## Maximum atomic spin moment and maximum gap near the Fermi level in a set of point defects in crystals that contain germanium

Each row is one of 14 point defects in crystals that contain germanium. The maximum atomic spin moment and maximum gap near the Fermi level come from calculations with LDA. The program was GPAW 26.7.0. The geometries come from an earlier relaxation with PBE.

| crystal | crystal structure | defect | max. spin moment of an atom (μB) | max. gap near the Fermi level (eV) |
|---|---|---|---|---|
| Si3GeO8 | C2 | Ag-doped, cell of 24 atoms | 0.112 | 2.2 |
| Si5GeN8 | I-4 | Si vacancy (site 2 of 2), cell of 27 atoms | 0.253 | 3.0 |
| Ge3N4 | P6_3/m | Ge vacancy, cell of 27 atoms | 0.344 | 1.1 |
| Si3Ge3N8 | C2 | Si vacancy (site 1 of 2), cell of 27 atoms | 0.262 | 2.1 |
| Mg4SiGeO8 | Ima2 | Mg vacancy (site 3 of 4), cell of 27 atoms | 0.306 | 3.3 |
| Mg2SiGeN4 | Pc | Bi-doped, cell of 32 atoms | 0.113 | 1.4 |
| SiGeO4 | I-4 | B-doped, cell of 30 atoms | 0.142 | 4.1 |
| Li6MoGeO8 | P2 | Mo-on-Li antisite (site 5 of 6), cell of 32 atoms | 0.614 | 0.7 |
| Li2GeTeO6 | R3 | Te vacancy, cell of 39 atoms | 0.450 | 1.3 |
| Hf2SiGeO8 | I-4 | Ta-doped, cell of 24 atoms | 0.661 | 3.3 |
| Si2GeO6 | C2 | 4.17% N | 0.302 | 3.1 |
| Si2GeN4 | I-42d | 25% In | 0.085 | 1.8 |
| Ge2SiN4 | I-42d | Ge vacancy, cell of 27 atoms | 0.240 | 1.7 |
| K2GeAs2 | Ibam | Sn-doped, cell of 30 atoms | 0.163 | 0.4 |

Do not look for a pattern between maximum gap near the Fermi level and maximum atomic spin moment here. The table shows none. 7 crystals in the table contain oxygen. Their mean maximum atomic spin moment is 0.370 μB. The rest average 0.209 μB.